The following table gives calculated values for the distance to the site's neighbours, substitution energy and change in volume per atom of 8 mercury-doped crystals. All values come from MACE-MPA-0+D3(BJ) calculations performed in MACE 0.3.16.

```
crystal	crystal structure	defect	mean distance to neighbours (Å)	substitution energy (eV)	change in volume (%)
GaInAs2	R3m	Hg-doped, cell of 28 atoms	2.6090	0.7	-0.198
GaInTe2	P-6m2	Hg-doped, cell of 32 atoms	2.8525	0.6	-0.157
CdTe	P3_121	Hg-doped, cell of 24 atoms	2.8725	0.5	-0.028
Al4AsP3	Amm2	Hg-doped, cell of 32 atoms	2.5686	1.9	1.723
Al4TeSeS2	P3m1	Hg-doped, cell of 32 atoms	2.6816	1.0	1.968
AlAgS2	I-42d	Hg-doped, cell of 32 atoms	2.5308	3.1	2.054
Cu3AgO2	R-3m	Hg-doped, cell of 24 atoms	2.5100	0.0	2.658
ScAlN2	R-3m	Hg-doped, cell of 32 atoms	2.2725	6.8	4.045
```

A larger change in volume per atom is usually accompanied by a smaller distance to the site's neighbours in this table. Not every pair follows the trend. Hg-doped CdTe, whose change in volume per atom is larger than that of Hg-doped GaInAs2 (-0.028 % versus -0.198 %), has a distance to the site's neighbours of 2.8725 Å, which is larger than the 2.6090 Å found for Hg-doped GaInAs2. Splitting the table into the 4 crystals that contain aluminium and the remainder gives mean changes in volume per atom of 2.447 % and 0.569 %, respectively. Defect energies are for neutral defects, with atoms exchanged with the pure elements.